**Lattice parameter a, net spin moment per atom, degree of spin polarisation near the Fermi level and density of crystals of space group P-6m2**

Here we consider 12 crystals of space group P-6m2 and report their lattice parameter a, net spin moment per atom, degree of spin polarisation near the Fermi level and density, which were calculated at the rev-vdW-DF2 level with VASP.

| crystal | a (Å) | net moment per atom (μB) | degree of spin polarisation (%) | density (g/cm³) |
|---|---|---|---|---|
| WMoBi2Br2 | 3.32 | 0.09 | 14 | 9.96 |
| TaFeTe4 | 3.63 | 0.28 | 18 | 8.23 |
| TiReTe4 | 3.68 | 0.02 | 1 | 7.84 |
| VReSe4 | 3.34 | 0.16 | 7 | 7.71 |
| ReSnTe2S2 | 3.64 | 0.03 | 4 | 7.29 |
| VMoTe4 | 3.56 | 0.14 | 25 | 7.23 |
| VMoTe2Se2 | 3.41 | 0.16 | 20 | 6.84 |
| CrWSb2Cl2 | 3.32 | 0.67 | 51 | 6.83 |
| VTeSe | 3.44 | 0.27 | 24 | 6.38 |
| NbFeSe4 | 3.39 | 0.25 | 15 | 6.34 |
| VMoP2I2 | 3.65 | 0.35 | 56 | 5.37 |
| VCoN2Cl2 | 3.18 | 0.56 | 43 | 3.81 |

On the whole, the net spin moment per atom is larger where the degree of spin polarisation near the Fermi level is higher, although the trend is not strict. Among the departures from this tendency is VMoTe4. Its degree of spin polarisation near the Fermi level of 25 % exceeds the 18 % of TaFeTe4, whereas its net spin moment per atom (0.14 μB) is smaller than the 0.28 μB found for TaFeTe4. At one end of the range stands VMoP2I2, with a degree of spin polarisation near the Fermi level of 56 %, and at the other TiReTe4, with 1 %. The 3 crystals that contain rhenium have a mean degree of spin polarisation near the Fermi level of 4 %, compared with 30 % for the rest.